## Computed values of band gap, ionisation energy and electron affinity for films with (110) faces that contain sulfur

The table below lists the band gap, ionisation energy and electron affinity of 15 films with (110) faces that contain sulfur, as calculated with HSE06@PBE in GPAW 26.7.0. The underlying structures are those obtained from an earlier relaxation with PBE.

| crystal | crystal structure | film | band gap (eV) | ionisation energy (eV) | electron affinity (eV) |
|---|---|---|---|---|---|
| Ba3ZnP2S(110) | P4/mmm | 16.5 Å | 1.04 | 3.812 | 2.77 |
| Pb2TeS(110) | P4/mmm | 6.3 Å | 1.31 | 4.743 | 3.44 |
| Cd5Te3S2(110) | – | 12 Å, S at the surface | 1.40 | 5.847 | 4.44 |
| Pb3SeS2(110) | I4/mmm | 6.1 Å | 1.94 | 4.813 | 2.87 |
| Pb2SeS(110) | P4/mmm | 6.1 Å | 1.96 | 4.808 | 2.84 |
| Cd2SeS(110) | – | 9 Å, S at the surface | 2.07 | 6.434 | 4.36 |
| InAgS2(110) | I-42d | 8.4 Å | 2.13 | 6.637 | 4.51 |
| CdS(110) | zinc blende | 16.8 Å | 2.18 | 6.659 | 4.48 |
| Si5Te2S8(110) | – | 10 Å, Te at the surface | 2.50 | 6.346 | 3.85 |
| AgGaS2(110) | I-42d | 8.2 Å | 2.66 | 6.805 | 4.14 |
| Na2S(110) | antifluorite | 7.0 Å | 2.91 | 5.200 | 2.29 |
| NaS2(110) | I-42d | 10.3 Å | 2.92 | 6.135 | 3.22 |
| LaSO(110) | Cmce | 8.2 Å | 3.00 | 4.366 | 1.37 |
| ZnS(110) | zinc blende | 15.4 Å | 3.34 | 6.896 | 3.55 |
| SiS2(110) | I-42d | 10.0 Å | 3.58 | 7.517 | 3.94 |

- A larger electron affinity is usually accompanied by a higher ionisation energy in this table.
- Not every pair follows the trend. Cd5Te3S2(110), whose electron affinity is larger than that of ZnS(110) (4.44 eV versus 3.55 eV), has an ionisation energy of 5.847 eV, which is lower than the 6.896 eV found for ZnS(110).
- A further counterexample is provided by InAgS2(110) and SiS2(110). Although the electron affinity of InAgS2(110) is larger (4.51 eV against 3.94 eV), its ionisation energy is lower, at 6.637 eV as opposed to 7.517 eV for SiS2(110).